Computed minimum optical phonon frequency, maximum zone-centre phonon frequency without LO shift, Debye temperature and shear modulus for a set of crystals of space group Cmm2

The table below gives the minimum optical phonon frequency, maximum zone-centre phonon frequency without LO shift, Debye temperature and shear modulus for 14 crystals of space group Cmm2. All values were obtained from PET-OMAD-S calculations carried out in UPET 0.3.1.

```
crystal	min. optical phonon at Γ (cm⁻¹)	max. phonon at Γ, no LO shift (cm⁻¹)	elastic Debye temperature (K)	shear modulus (GPa)
Sc3Al3Ga2P8	42	435	250.0	12
Sc3Al3Ga2As8	32	361	205.9	13
AlGa3Bi2As2	40	314	221.2	25
Si5Sn2Pb	43	425	268.7	27
Si4GeSn3	49	430	290.1	29
Ga2In2SbP3	52	317	283.9	30
Si5GeSn2	55	451	338.8	34
TiVW2S8	64	472	362.0	45
Si3Ge2SnC2	64	736	414.5	47
Sc2Al3In3N8	96	692	488.6	59
Sc3Al3Ga2N8	135	735	593.7	67
Hf2WMoSi8	87	367	464.3	96
TiVW2O8	137	773	582.3	115
Nb2WMoSi8	121	385	600.9	133
```

A higher Debye temperature is, for most of the crystals, accompanied by a higher minimum optical phonon frequency. For Nb2WMoSi8 and TiVW2O8 the trend is reversed: Nb2WMoSi8 has the higher Debye temperature of the two (600.9 K against 582.3 K), while its minimum optical phonon frequency is lower (121 cm⁻¹ against 137 cm⁻¹).